### Point defects in crystals that contain arsenic: calculated outward shift of the neighbours and maximum shift of a host atom

For 10 point defects in crystals that contain arsenic, the table reports outward shift of the neighbours and maximum shift of a host atom. All entries come from SevenNet-0+D3(BJ) calculations run in SevenNet 0.13.0.

\begin{tabular}{lrrrr}
\hline
crystal & crystal structure & defect & mean outward shift of neighbours (Å) & max. shift of a host atom (Å) \\
\hline
AlGaInAs3 & Imm2 & As vacancy (next to 2 Al and 2 In), cell of 29 atoms & -0.456 & 0.7 \\
Al2In3As2P3 & R3m & As vacancy (next to 4 Al), cell of 29 atoms & -0.345 & 0.6 \\
Al2AsP & P-4m2 & As vacancy, cell of 63 atoms & -0.470 & 0.5 \\
AlGa10InAs2P10 & P1 & P vacancy (site 6 of 10), cell of 23 atoms & -0.275 & 0.4 \\
AlGa2InAsP3 & Pm & Ga vacancy (next to 4 P), cell of 31 atoms & -0.277 & 0.4 \\
Al5SbAs3P & Cm & Al vacancy (next to 2 As and 2 P), cell of 29 atoms & -0.243 & 0.3 \\
AlGa5As4P2 & Pm & Al-on-P antisite (next to 1 Al and 3 Ga), cell of 24 atoms & 0.144 & 0.2 \\
Ga3SbAs2 & P3m1 & As-on-Sb antisite (site 2 of 2), cell of 36 atoms & -0.134 & 0.2 \\
AlGaIn2AsP3 & Amm2 & P-on-As antisite, cell of 32 atoms & -0.067 & 0.1 \\
GaAs & zinc blende & Ga-on-As antisite, cell of 54 atoms & 0.011 & 0.0 \\
\hline
\end{tabular}

At 0.7 Å, the maximum shift of a host atom of the As vacancy in AlGaInAs3 is the largest listed. The Ga-on-As antisite in GaAs sits at the other end with 0.0 Å. As a rule, though not always, the entries with a larger outward shift of the neighbours show a smaller maximum shift of a host atom. For the Al-on-P antisite in AlGa5As4P2 (outward shift of the neighbours 0.144 Å, maximum shift of a host atom 0.2 Å) and the P-on-As antisite in AlGaIn2AsP3 (outward shift of the neighbours −0.067 Å, maximum shift of a host atom 0.1 Å), the tendency fails: the larger outward shift of the neighbours belongs to the Al-on-P antisite in AlGa5As4P2, yet its maximum shift of a host atom is larger. Of the entries, 5 contain indium. Their mean maximum shift of a host atom is 0.4 Å, against 0.2 Å for the remainder.